Calculated work function, density of states near the Fermi level and surface energy for 8 films with (111) faces (r2SCAN, the unnamed code).

```
crystal        crystal structure    film  work function (eV)  DOS within 0.2 eV of the Fermi level (states/eV per atom)  surface energy (J/m²)
La3In(111)            Cu3Au type   5.9 Å               3.110                                                       1.26                    0.8
Sn(111)                      fcc   8.4 Å               3.630                                                       0.44                    0.3
YSn3(111)             Cu3Au type   5.4 Å               4.021                                                       0.55                    0.6
TiGa3(111)            Cu3Au type   9.1 Å               4.328                                                       0.32                    0.5
Ti3Au(111)            Cu3Au type   7.0 Å               4.372                                                       1.31                    2.0
Pd(111)                      fcc   6.8 Å               5.263                                                       2.24                    1.5
Rb2SbCl6(111)              Fm-3m  17.5 Å               5.298                                                       0.39                    0.1
Ir(111)                      fcc  11.1 Å               5.554                                                       1.05                    2.4
```

Range of surface energy: from 0.1 J/m² for Rb2SbCl6(111) up to 2.4 J/m² for Ir(111). On the whole, crystals with a higher surface energy also have a higher density of states near the Fermi level, though not without exception. Compare Ir(111) with Pd(111): Ir(111) has the higher surface energy (2.4 J/m² against 1.5 J/m²) but the lower density of states near the Fermi level (1.05 states/eV per atom against 2.24 states/eV per atom).